### Mean nearest-neighbour distance and surface energy for films with (110) faces

Listed: mean nearest-neighbour distance and surface energy of 12 films with (110) faces. All values were calculated with SevenNet-l3i5+D3(BJ) in SevenNet 0.13.0.

```
crystal	crystal structure	film	mean nearest-neighbour distance (Å)	surface energy (J/m²)
AlP(110)	zinc blende	5.8 Å	2.337	1.223
SrCl2(110)	fluorite	7.3 Å	2.962	0.404
CuInS2(110)	I-42d	7.9 Å	2.297	0.655
TiO2(110)	Pbcn	10.5 Å	1.852	1.247
NaF(110)	rock salt	16.4 Å	2.285	0.888
GeO2(110)	rutile	9.5 Å	1.863	1.297
Ta2O5(110)	Cmmm	3.7 Å	1.891	0.743
ZrHfO4(110)	I4_1/a	7.1 Å	2.032	1.318
CaSe(110)	rock salt	4.2 Å	2.789	0.879
InAs(110)	zinc blende	6.5 Å	2.653	0.642
CdTe(110)	zinc blende	7.0 Å	2.804	0.367
NbBiTe4(110)	Imma	8.5 Å	2.776	0.327
```

Where the mean nearest-neighbour distance is larger, the surface energy is mostly lower. AlP(110) and Ta2O5(110) run against this. AlP(110) has the larger mean nearest-neighbour distance (2.337 Å against 1.891 Å), but its surface energy, 1.223 J/m², is higher than the 0.743 J/m² of Ta2O5(110). CaSe(110) and NbBiTe4(110) have nearly the same mean nearest-neighbour distance (2.789 Å and 2.776 Å) but clearly different surface energies (0.879 J/m² and 0.327 J/m²). The 4 crystals that contain oxygen have a mean surface energy of 1.151 J/m², the others one of 0.673 J/m². Of all entries, the surface energy is highest for ZrHfO4(110), at 1.318 J/m², and lowest for NbBiTe4(110), at 0.327 J/m².